### Table of maximum shift of a host atom, defect formation energy and density of states near the Fermi level for nitrogen interstitials

Listed here are 13 nitrogen interstitials with their maximum shift of a host atom, defect formation energy and density of states near the Fermi level. I obtained every value from r2SCAN calculations run in the unnamed code.

```json
[
  {"crystal": "Rh", "crystal structure": "fcc", "defect": "N interstitial, cell of 28 atoms", "max. shift of a host atom (Å)": 0.10, "defect formation energy (eV)": 1.8, "DOS within 0.4 eV of the Fermi level (states/eV per atom)": 1.315},
  {"crystal": "ScAl3", "crystal structure": "Cu3Au type", "defect": "N interstitial, cell of 33 atoms", "max. shift of a host atom (Å)": 0.12, "defect formation energy (eV)": -0.6, "DOS within 0.4 eV of the Fermi level (states/eV per atom)": 0.328},
  {"crystal": "Zr4CN3", "crystal structure": "C2/m", "defect": "N interstitial, cell of 33 atoms", "max. shift of a host atom (Å)": 0.58, "defect formation energy (eV)": 2.1, "DOS within 0.4 eV of the Fermi level (states/eV per atom)": 0.237},
  {"crystal": "AgMo3", "crystal structure": "P2/m", "defect": "N interstitial, cell of 25 atoms", "max. shift of a host atom (Å)": 0.21, "defect formation energy (eV)": -0.7, "DOS within 0.4 eV of the Fermi level (states/eV per atom)": 0.638},
  {"crystal": "In2Ni3S2", "crystal structure": "R-3m", "defect": "N interstitial, cell of 29 atoms", "max. shift of a host atom (Å)": 0.38, "defect formation energy (eV)": 2.8, "DOS within 0.4 eV of the Fermi level (states/eV per atom)": 0.404},
  {"crystal": "ZnAl3C3", "crystal structure": "R3m", "defect": "N interstitial, cell of 29 atoms", "max. shift of a host atom (Å)": 0.45, "defect formation energy (eV)": -0.7, "DOS within 0.4 eV of the Fermi level (states/eV per atom)": 0.200},
  {"crystal": "Y3Au4", "crystal structure": "R-3", "defect": "N interstitial, cell of 29 atoms", "max. shift of a host atom (Å)": 0.30, "defect formation energy (eV)": -0.6, "DOS within 0.4 eV of the Fermi level (states/eV per atom)": 0.545},
  {"crystal": "Pt2SiGe", "crystal structure": "P2_1/m", "defect": "N interstitial, cell of 33 atoms", "max. shift of a host atom (Å)": 0.49, "defect formation energy (eV)": 1.9, "DOS within 0.4 eV of the Fermi level (states/eV per atom)": 0.239},
  {"crystal": "ThLuAl6", "crystal structure": "P-6m2", "defect": "N interstitial, cell of 25 atoms", "max. shift of a host atom (Å)": 0.16, "defect formation energy (eV)": -0.9, "DOS within 0.4 eV of the Fermi level (states/eV per atom)": 0.365},
  {"crystal": "Ta2NbC3", "crystal structure": "P-3m1", "defect": "N interstitial, cell of 25 atoms", "max. shift of a host atom (Å)": 0.20, "defect formation energy (eV)": 4.0, "DOS within 0.4 eV of the Fermi level (states/eV per atom)": 0.299},
  {"crystal": "Al8CoCuRu2", "crystal structure": "P4/mmm", "defect": "N interstitial, cell of 25 atoms", "max. shift of a host atom (Å)": 0.24, "defect formation energy (eV)": -0.6, "DOS within 0.4 eV of the Fermi level (states/eV per atom)": 0.292},
  {"crystal": "MnPt5P", "crystal structure": "P4/mmm", "defect": "N interstitial, cell of 29 atoms", "max. shift of a host atom (Å)": 0.13, "defect formation energy (eV)": 2.8, "DOS within 0.4 eV of the Fermi level (states/eV per atom)": 0.360},
  {"crystal": "WMo2C3", "crystal structure": "P-6m2", "defect": "N interstitial, cell of 25 atoms", "max. shift of a host atom (Å)": 0.62, "defect formation energy (eV)": 3.9, "DOS within 0.4 eV of the Fermi level (states/eV per atom)": 0.175}
]
```

I see a general tendency for the density of states near the Fermi level to decrease as the maximum shift of a host atom increases. The N interstitial in AgMo3 and the N interstitial in ScAl3 go against this: the N interstitial in AgMo3 has the larger maximum shift of a host atom of the two (0.21 Å against 0.12 Å), yet its density of states near the Fermi level is higher (0.638 states/eV per atom against 0.328 states/eV per atom). Mean density of states near the Fermi level: 0.228 states/eV per atom for the 4 crystals that contain carbon, 0.498 states/eV per atom for the rest. The density of states near the Fermi level is highest for the N interstitial in Rh and lowest for the N interstitial in WMo2C3. Each defect is neutral, and its energy assumes that atoms are exchanged with the pure elements.